The table contains 15 point defects in crystals that contain sulfur together with their maximum gap near the Fermi level and defect formation energy, which were calculated with rev-vdW-DF2 in VASP.

| crystal | crystal structure | defect | max. gap near the Fermi level (eV) | defect formation energy (eV) |
|---|---|---|---|---|
| W3MoSe7S | P3m1 | S-on-Se antisite (site 7 of 7), cell of 36 atoms | 0.808 | −0.620 |
| CdPbSeS | R3m | S-on-Se antisite, cell of 28 atoms | 0.772 | −0.245 |
| WMoTeS3 | P3m1 | Mo-on-W antisite, cell of 24 atoms | 0.503 | −0.242 |
| Al2SeS | P-6m2 | Se-on-S antisite, cell of 32 atoms | 1.167 | 0.524 |
| GeSb2S4 | R3m | H interstitial, cell of 29 atoms | 0.231 | 0.541 |
| Mo4Se7S | Pm | H interstitial, cell of 25 atoms | 0.599 | 1.084 |
| BiSI | Pnma | S interstitial, cell of 25 atoms | 1.080 | 1.189 |
| Mo2TeSeS2 | P3m1 | Te-on-S antisite (site 2 of 2), cell of 24 atoms | 0.377 | 1.281 |
| ZnCdHgS3 | C2 | S vacancy (site 2 of 4), cell of 23 atoms | 1.053 | 1.282 |
| ZnPbS2 | P6_3mc | Pb-on-S antisite (4-fold site), cell of 32 atoms | 0.319 | 2.810 |
| In2SeS | P-3m1 | In-on-S antisite, cell of 32 atoms | 0.421 | 2.822 |
| Hf3TiS8 | P2/m | S vacancy (site 2 of 3), cell of 23 atoms | 1.020 | 3.016 |
| W2Se3S | P3m1 | Se vacancy (site 1 of 3), cell of 23 atoms | 0.286 | 3.031 |
| W2TeS3 | P3m1 | W-on-Te antisite, cell of 24 atoms | 0.442 | 4.179 |
| ZrHfS4 | P-3m1 | Zr vacancy, cell of 23 atoms | 1.138 | 7.301 |

Sorting the crystals by defect formation energy did not bring them into any recognisable order of maximum gap near the Fermi level. Averaged over the 3 crystals that contain tellurium, the maximum gap near the Fermi level was 0.441 eV. For the other crystals it was 0.741 eV. All defects were treated as neutral. Their energies referred to atoms exchanged with the pure elements.